# Computed maximum zone-centre phonon frequency without LO shift and lattice parameter a of crystals with the cubic perovskite structure

The table lists 16 crystals with the cubic perovskite structure. For each, it gives the maximum zone-centre phonon frequency without LO shift and lattice parameter a. The values were calculated with PET-OMAD-S in UPET.

| crystal | max. phonon at Γ, no LO shift (cm⁻¹) | a (Å) |
|---|---|---|
| TlPbI3 | 92 | 6.172 |
| TlPbBr3 | 113 | 5.810 |
| KPbCl3 | 145 | 5.598 |
| RbHgBr3 | 155 | 5.510 |
| LaGaSe3 | 230 | 4.960 |
| CsCaF3 | 361 | 4.490 |
| CsBiO3 | 418 | 4.319 |
| KMgF3 | 469 | 3.992 |
| KNbO3 | 472 | 3.988 |
| SrTiO3 | 520 | 3.890 |
| PbZrO3 | 535 | 4.140 |
| SiPbO3 | 538 | 3.707 |
| SrHfO3 | 578 | 4.097 |
| SrWO3 | 662 | 3.971 |
| CaMoO3 | 685 | 3.915 |
| CsCaH3 | 1055 | 4.539 |

CsCaH3 had the highest maximum zone-centre phonon frequency without LO shift in the table, 1055 cm⁻¹. TlPbI3 had the lowest, 92 cm⁻¹. Maximum zone-centre phonon frequency without LO shift and lattice parameter a tended to move in opposite directions. A higher maximum zone-centre phonon frequency without LO shift usually came with a smaller lattice parameter a. CsCaH3 went against this. Its maximum zone-centre phonon frequency without LO shift was higher than that of KNbO3 (1055 cm⁻¹ against 472 cm⁻¹). Yet its lattice parameter a was larger: 4.539 Å against 3.988 Å. Among the crystals that contain calcium, 3 in all, the maximum zone-centre phonon frequency without LO shift averaged 700 cm⁻¹. The remaining crystals averaged 379 cm⁻¹.